# Band gap, ionisation energy and mean nearest-neighbour distance of films with (100) faces, as calculated

What you see in the table are the band gap, ionisation energy and mean nearest-neighbour distance of 12 films with (100) faces, calculated with PBEsol using the unnamed code.

| crystal | crystal structure | film | band gap (eV) | ionisation energy (eV) | mean nearest-neighbour distance (Å) |
|---|---|---|---|---|---|
| BeO(100) | P4_2/mnm | 11.5 Å | 5.9 | 6.980 | 1.58 |
| SrCl2(100) | Pnnm | 9.9 Å | 5.1 | 7.480 | 2.82 |
| ZrO2(100) | P2_1/c | 10.1 Å | 3.5 | 7.294 | 2.04 |
| GeO2(100) | rutile | 8.9 Å | 2.2 | 8.397 | 1.85 |
| Zn4TeSe2S(100) | I-42m | 5.7 Å | 2.1 | 5.770 | 2.45 |
| InTlS2(100) | I4/mcm | 3.9 Å | 1.5 | 5.649 | 2.66 |
| Mg5Zn10Te9S6(100) | – | 11 Å, S at the surface | 1.3 | 5.410 | 2.47 |
| Hf2Ti2SeO7(100) | – | 12 Å, Se at the surface | 1.3 | 6.026 | 1.95 |
| InAg2BS4(100) | I-4 | 8.3 Å | 1.1 | 5.584 | 2.10 |
| Mg9Zn4Sn2O15(100) | – | 13 Å, Sn at the surface | 0.7 | 5.000 | 2.04 |
| Si3SnF(100) | – | 13 Å, H-capped, F at the surface | 0.6 | 6.632 | 2.12 |
| AlIn2Cu3O6(100) | C2/m | 10.1 Å | 0.4 | 4.991 | 1.88 |

Roughly speaking, the crystals that have the higher ionisation energy are also the ones with the larger band gap, though there are exceptions. One pair that breaks the pattern is Si3SnF(100) and Mg5Zn10Te9S6(100). The ionisation energy of Si3SnF(100) is 6.632 eV and that of Mg5Zn10Te9S6(100) is 5.410 eV, yet the band gap of Si3SnF(100), 0.6 eV, is smaller than the 1.3 eV of Mg5Zn10Te9S6(100). GeO2(100) and BeO(100) break the pattern too. GeO2(100) has the higher ionisation energy of the two (8.397 eV against 6.980 eV), but its band gap of 2.2 eV is smaller than the 5.9 eV of BeO(100). Of all the crystals here, GeO2(100) has the highest ionisation energy, at 8.397 eV, and AlIn2Cu3O6(100) has the lowest, at 4.991 eV. For the 3 crystals that contain zinc, the ionisation energy averages 5.393 eV, compared with 6.559 eV for the remaining ones.